Calculations with PBE in VASP 6.6.1 provided the work function, mean nearest-neighbour distance and band gap of the 9 films with (010) faces that contain antimony in the table.

| crystal | crystal structure | film | work function (eV) | mean nearest-neighbour distance (Å) | band gap (eV) |
|---|---|---|---|---|---|
| BaSb2(010) | C2/m | 5.1 Å | 3.8 | 3.060 | 0.00 |
| InSb(010) | Pmmn | 15.2 Å | 4.3 | 2.976 | 0.00 |
| InAlSb2(010) | Cm | 8.6 Å | 4.3 | 2.819 | 0.00 |
| CrSb2(010) | Pnnm | 6.9 Å | 4.7 | 2.761 | 0.00 |
| BiSb3Te3Se3(010) | Cm | 6.3 Å | 4.7 | 2.721 | 0.00 |
| FeSb2(010) | – | 13 Å, Sb at the surface | 4.7 | 2.564 | 0.00 |
| NiSb2(010) | Pnnm | 12.7 Å | 4.5 | 2.527 | 0.00 |
| Al3SbAs2(010) | Imm2 | 6.3 Å | 4.9 | 2.511 | 0.00 |
| Ga3SbP2(010) | Imm2 | 6.1 Å | 4.7 | 2.429 | 0.00 |

With 3.060 Å, the mean nearest-neighbour distance of BaSb2(010) is the largest in the set. With 2.429 Å, that of Ga3SbP2(010) is the smallest. For most pairs of crystals in the table, the one with the larger work function has the smaller mean nearest-neighbour distance. Compared with NiSb2(010), CrSb2(010) has a larger work function (4.7 eV against 4.5 eV) and nevertheless a larger mean nearest-neighbour distance (2.761 Å against 2.527 Å).